## Table of band gap and volume per atom for crystals of four elements

This table gives band gap and volume per atom for 9 crystals of four elements. Calculations done in the unnamed plane-wave code at the PBEsol level.

```
crystal               band gap (eV)  volume per atom (Å³)
Cs2NaInH6 (Fm-3m)              1.14                 16.62
Rb2InAgCl6 (Fm-3m)             0.77                 27.39
Cs2AlTlH6 (Fm-3m)              0.82                 16.40
BaSrTi2O6 (P4/mmm)             1.83                 12.15
BaCuSF (P4/nmm)                1.48                 18.24
Ba2TaBiO6 (R-3)                2.46                 15.53
La4Ag3AuSb8 (P-42m)            0.00                 25.46
Rb2LiTlBr6 (Fm-3m)             0.58                 31.61
Zn2GaInO5 (P6_3/mmc)           1.24                 11.73
```

Crystals with a larger volume per atom mostly have a smaller band gap. Not without exceptions. BaCuSF and Cs2AlTlH6 go against this. Volume per atom: 18.24 Å³ for BaCuSF, 16.40 Å³ for Cs2AlTlH6. Band gap: 1.48 eV for BaCuSF, 0.82 eV for Cs2AlTlH6. So BaCuSF has the larger volume per atom but the larger band gap. Volume per atom runs from 11.73 Å³ for Zn2GaInO5 up to 31.61 Å³ for Rb2LiTlBr6.